Crystals of space group Fm-3m that contain hydrogen: band gap, density and lattice parameter a

For 7 crystals of space group Fm-3m that contain hydrogen, the band gap, density and lattice parameter a were calculated with r2SCAN using GPAW. The results are collected in the following table.

```
crystal	band gap (eV)	density (g/cm³)	a (Å)
K2NaAlH6	3.068	1.73	8.0186
Ca2FeH6	2.016	2.76	6.9902
Mg2FeH6	2.466	2.85	6.3613
Sr2FeH6	1.829	3.87	7.4083
Na2ZnHgH6	0.000	4.79	7.6137
Zn2FeH6	2.603	5.33	6.2150
FeCu2H6	0.000	5.50	6.1117
```

The data suggest an inverse link between lattice parameter a and density, in the sense that a lower density is mostly found together with a larger lattice parameter a. Against this tendency, Na2ZnHgH6 has a larger lattice parameter a than Ca2FeH6 (7.6137 Å and 6.9902 Å) but a higher density (4.79 g/cm³ and 2.76 g/cm³).

Among the entries, K2NaAlH6 has the largest lattice parameter a, at 8.0186 Å, and FeCu2H6 has the smallest lattice parameter a, at 6.1117 Å. The series Mg2FeH6 6.3613 Å, Ca2FeH6 6.9902 Å, Sr2FeH6 7.4083 Å replaces one element by successive members further down the same group. The lattice parameter a increases with every step.